Calculated densities of crystals that contain selenium

For 13 crystals that contain selenium, the densities were calculated with rVV10, using the unnamed plane-wave code, and are collected in the table that follows. It should be kept in mind that the mean atomic mass follows from the formula alone and is not a computed result.

```
crystal            mean atomic mass (u)  density (g/cm³)
W2TeSe3 (C2/m)                   122.03              8.9
Ta3WTe6Se2 (P3m1)                137.52              8.6
WMoTe2Se2 (P3m1)                 115.49              8.0
Bi2TeSe (P3m1)                   156.13              7.7
PtSnSe4 (P2/m)                   104.95              7.2
WSnSe2S2 (P-6m2)                  87.44              6.5
ScInTe2Se (R3m)                   98.79              5.5
TeSe (P2)                        103.29              5.5
NbSeS (R3m)                       67.98              5.3
CuGeSe2 (P4mm)                    73.53              5.3
ZrSeS (P6_3mc)                    67.42              4.5
Ge3Se2S4 (P-3m1)                  56.01              4.3
Ga2Se2S3 (C2/m)                   56.22              4.0
```

On the whole, crystals with a higher mean atomic mass also have a higher density. Consider, as a counterexample, Bi2TeSe and W2TeSe3. The mean atomic mass is 156.13 u for Bi2TeSe and 122.03 u for W2TeSe3, whereas the density is 7.7 g/cm³ and 8.9 g/cm³, so the density of Bi2TeSe is lower despite its higher mean atomic mass. The lower density of Bi2TeSe compared with W2TeSe3, despite its heavier atoms, is explained entirely by the space the atoms occupy. For Bi2TeSe the volume per atom is 33.605 Å³, and for W2TeSe3 it is 22.799 Å³.